## Calculated maximum atomic spin moment and gap between filled and empty levels of point defects in crystals that contain oxygen

We calculated the maximum atomic spin moment and gap between filled and empty levels of 18 point defects in crystals that contain oxygen. The method was HSE06, and the program was VASP. The results are in the table. The crystal structures had been relaxed with PBE before these calculations.

```
crystal,crystal structure,defect,max. spin moment of an atom (μB),gap between filled and empty levels (eV)
NiCO3,R-3c,"Co-doped, cell of 40 atoms",2.74,4.7
GaInCu2O4,P-3m1,"Pt-doped, cell of 32 atoms",0.45,0.6
TiGeO4,Cmmm,"V-doped, cell of 24 atoms",0.96,2.8
SrTi2PbO6,Pmm2,"O vacancy (site 1 of 4), cell of 29 atoms",0.00,0.8
AlGaO3,C2/m,25% Pb,0.24,0.6
ScGa2InO6,P-3m1,"P-doped, cell of 30 atoms",0.35,0.0
MgZn5O6,R3,"Mn-doped, cell of 24 atoms",4.50,2.0
HfO2,P2_1/c,"F interstitial, cell of 25 atoms",0.60,2.3
SrZrO3,cubic perovskite,16.7% N,0.57,0.0
LiNbMnO4,P4_322,"F-doped, cell of 28 atoms",4.54,1.1
K2BiSbO6,R3,"Sn-doped, cell of 40 atoms",0.15,0.5
YNbSi2O8,I-4,"In-doped, cell of 24 atoms",0.24,0.0
Ge2N2O,Cmc2_1,25% H,0.21,0.9
Ta3VO10,Pm,5% Cl,0.99,2.3
MnO,R-3m,"O vacancy, cell of 27 atoms",4.52,2.4
AlCuO2,P6_3/mmc,"Hg-doped, cell of 32 atoms",0.12,0.0
CeO2,I4/mmm,"N-doped, +1.6% biaxial strain in the (001) plane, cell of 24 atoms",0.54,1.9
CaCu2O2,I4_1/amd,25% N,0.21,0.1
```

We saw a tendency in the table. Where the maximum atomic spin moment was larger, the gap between filled and empty levels was mostly larger too. The tendency failed for P-doped ScGa2InO6 and the O vacancy in SrTi2PbO6. P-doped ScGa2InO6 had a larger maximum atomic spin moment (0.35 μB against 0.00 μB). But its gap between filled and empty levels of 0.0 eV was smaller than the 0.8 eV of the O vacancy in SrTi2PbO6. The maximum atomic spin moment ranged from 0.00 μB for the O vacancy in SrTi2PbO6 to 4.54 μB for F-doped LiNbMnO4.